Table: maximum atomic spin moment, change in volume per atom and distance to the site's neighbours of point defects in crystals that contain magnesium

This table collects calculated maximum atomic spin moment, change in volume per atom and distance to the site's neighbours for 15 point defects in crystals that contain magnesium. The calculations used LDA and were carried out in VASP 6.6.1.

| crystal | crystal structure | defect | max. spin moment of an atom (μB) | change in volume (%) | mean distance to neighbours (Å) |
|---|---|---|---|---|---|
| MgGeN2 | Pna2_1 | Cu-doped, cell of 32 atoms | 0.453 | -0.74 | 2.0261 |
| Mg2NbAlO6 | R3 | Ge-doped, cell of 40 atoms | 0.183 | 0.81 | 1.9400 |
| MgZnSe2 | R3m | Bi-doped, cell of 28 atoms | 0.299 | 2.33 | 2.7114 |
| Mg2SiGeO6 | R3 | Ga-doped, cell of 40 atoms | 0.079 | 1.89 | 1.9579 |
| Mg3SeS2 | P3m1 | As-doped, cell of 24 atoms | 0.307 | 1.75 | 2.5720 |
| MgZn3O4 | Amm2 | N-doped, cell of 32 atoms | 0.310 | 0.08 | 1.9399 |
| Mg2TiGeO6 | R3 | Bi-doped, cell of 40 atoms | 0.184 | 2.75 | 2.1980 |
| MgSiO3 | C2/m | N-doped, cell of 30 atoms | 0.504 | 1.12 | 1.6869 |
| Mg4CdCuO6 | P2/m | 8.33% N | 0.631 | 0.37 | 2.1082 |
| MgO | P4_2/mnm | Cu-doped, cell of 32 atoms | 0.595 | -0.10 | 1.9625 |
| MgZnSi2O6 | R3 | In-doped, cell of 40 atoms | 0.081 | 3.66 | 2.0947 |
| Mg2TiO4 | P4_122 | F-doped, cell of 28 atoms | 0.369 | 0.61 | 2.1122 |
| Mg3Zn5O8 | Amm2 | 10% Ni | 1.482 | -0.31 | 1.9259 |
| MgZnO2 | R-3m | Ag-doped, cell of 28 atoms | 0.407 | 2.20 | 2.2322 |
| MgCdTe2 | P4/mmm | V-doped, cell of 32 atoms | 1.980 | -1.20 | 2.7752 |

In general, a larger change in volume per atom goes with a smaller maximum atomic spin moment in this table. Compare N-doped MgSiO3 and N-doped MgZn3O4: the change in volume per atom is 1.12 % for N-doped MgSiO3 and 0.08 % for N-doped MgZn3O4, so N-doped MgSiO3 has the larger change in volume per atom. Its maximum atomic spin moment is nevertheless larger, at 0.504 μB against 0.310 μB.